A look at electron affinity and band gap in films with (010) faces

Here are 14 films with (010) faces with their electron affinity and band gap. Every value comes from a PBEsol+D3(BJ) calculation run in GPAW. For the geometry, an earlier relaxation with PBEsol was used.

| crystal | crystal structure | film | electron affinity (eV) | band gap (eV) |
|---|---|---|---|---|
| Li5BrCl4(010) | Immm | 10.3 Å | 0.877 | 5.2 |
| CaF2(010) | – | 7 Å, F at the surface | 1.208 | 6.7 |
| CaH2(010) | Pnma | 7.1 Å | 1.390 | 3.0 |
| NaLiH4N2(010) | Fdd2 | 8.4 Å | 1.689 | 2.3 |
| Ca2ClF3(010) | – | 7 Å, Cl at the surface | 2.020 | 6.0 |
| Zn3HgS4(010) | Cm | 3.9 Å | 3.510 | 2.7 |
| In3SbAsP(010) | Imm2 | 4.4 Å | 3.684 | 1.0 |
| Ga2InAsP2(010) | Imm2 | 4.0 Å | 3.769 | 1.2 |
| Ga3SbAs2(010) | Imm2 | 18.5 Å | 3.945 | 0.6 |
| GeTe2O6(010) | P2_1/c | 10.3 Å | 4.219 | 2.4 |
| AlGa2SbAs2(010) | Imm2 | 10.3 Å | 4.310 | 0.5 |
| Al2In2BAs5(010) | Cm | 7.9 Å | 4.337 | 0.8 |
| SiO2(010) | Cc | 8.7 Å | 4.404 | 1.8 |
| Si2GeC(010) | Cm | 6.8 Å | 4.686 | 0.3 |

Si2GeC(010) has the largest electron affinity in the table, at 4.686 eV, and Li5BrCl4(010) the smallest, at 0.877 eV. Crystals with a larger electron affinity tend to have a smaller band gap, though not in every case. Compare SiO2(010) with Ga3SbAs2(010). SiO2(010) has a larger electron affinity, 4.404 eV against 3.945 eV, and still its band gap, at 1.8 eV, is larger than that of Ga3SbAs2(010), at 0.6 eV. Among the 3 crystals that contain calcium, the mean electron affinity is 1.539 eV. The remaining crystals average 3.585 eV.